**Data on formation energy and mean nearest-neighbour distance for crystals of space group P-43m**

This table contains calculated formation energy and mean nearest-neighbour distance for 9 crystals of space group P-43m. Method: PBEsol+D3(BJ). Program: VASP 6.6.1. The mean atomic mass derives from the composition alone and was not part of the calculations.

| crystal | formation energy (eV/atom) | mean atomic mass (u) | mean nearest-neighbour distance (Å) |
|---|---|---|---|
| Hg3PbTe4 | 0.0088 | 164.92 | 2.8396 |
| Cd3PbTe4 | -0.1578 | 131.85 | 2.8327 |
| Cd4Te3S | -0.3455 | 108.06 | 2.6270 |
| In4SbAs3 | -0.0749 | 100.73 | 2.6433 |
| Cd4Se3S | -0.5158 | 89.83 | 2.5503 |
| Ga4SbAs3 | -0.1937 | 78.18 | 2.4629 |
| Al4SbAs3 | -0.2511 | 56.81 | 2.4756 |
| Al4As3P | -0.3962 | 45.46 | 2.3941 |
| Al4AsP3 | -0.4696 | 34.47 | 2.3652 |

Where the mean atomic mass is higher, the mean nearest-neighbour distance is mostly larger as well. The tendency does not hold in every case. Compare Cd4Te3S and In4SbAs3: the former has the higher mean atomic mass (108.06 u against 100.73 u), but its mean nearest-neighbour distance is smaller (2.6270 Å against 2.6433 Å).